Listed are 6 crystals that contain gallium together with their band gap and density. The numbers come from calculations with PBEsol+D3(BJ), run in the unnamed code.

| crystal | structure | band gap (eV) | density (g/cm³) |
|---|---|---|---|
| AlGaIn2O6 | R3 | 2.2 | 6.6 |
| GaN | zinc blende | 1.8 | 6.2 |
| GaB3P2N2 | Pmm2 | 0.5 | 3.2 |
| GaInO3 | R32 | 1.7 | 7.0 |
| ScZnGaO4 | R3m | 2.4 | 5.2 |
| ScGaO3 | R32 | 4.0 | 5.2 |

Within this table, the band gap and the density look unrelated.